Calculations with r2SCAN in VASP 6.6.1 yielded the maximum atomic spin moments of 8 crystals of space group Pmm2, which are listed below. Structural relaxation had been carried out beforehand using PBEsol. Unlike the other columns, the mean atomic mass is determined by the formula alone and is not a result of the calculations.

```
crystal	max. spin moment of an atom (μB)	mean atomic mass (u)
CeAuBiSb	0.8	166.96
FeCo2Ni4Au	3.0	75.68
Mn2FeNi4Pt	3.6	74.45
TiSiSnC	1.0	51.67
Fe3Co4Pd4Pt	3.3	85.34
MnCoNi3Pt3	3.8	109.40
FeCo2Ni4Cu	3.0	59.00
ZrHfTi2Se8	0.5	83.10
```

Among the crystals considered, MnCoNi3Pt3 has the largest maximum atomic spin moment (3.8 μB) and ZrHfTi2Se8 the smallest (0.5 μB). A comparison of the mean atomic mass with the maximum atomic spin moment reveals no clear trend for the crystals listed. Those 4 crystals that contain nickel show a mean maximum atomic spin moment of 3.4 μB, whereas the others show 1.4 μB.